**Computed densities of states near the Fermi level for a set of crystals of space group P6_3/mmc**

The table below lists the densities of states near the Fermi level of 7 crystals of space group P6_3/mmc, as calculated with OFR2 in VASP. All structures were relaxed beforehand with r2SCAN, and these geometries were kept for the present calculations. The column of mean atomic mass is given for reference and follows from the formula alone.

```
crystal,DOS within 0.2 eV of the Fermi level (states/eV per atom),mean atomic mass (u)
Mg2PtSn,0.205,90.60
Hf2AlN,0.345,99.49
NbIr3,0.358,167.39
MoN,0.383,54.98
NbNi3,0.561,67.25
NbPt3,0.624,169.54
VCu3,0.890,60.40
```

The densities of states near the Fermi level range from 0.205 states/eV per atom for Mg2PtSn to 0.890 states/eV per atom for VCu3. When the density of states near the Fermi level is compared with the mean atomic mass across the table, no systematic trend emerges.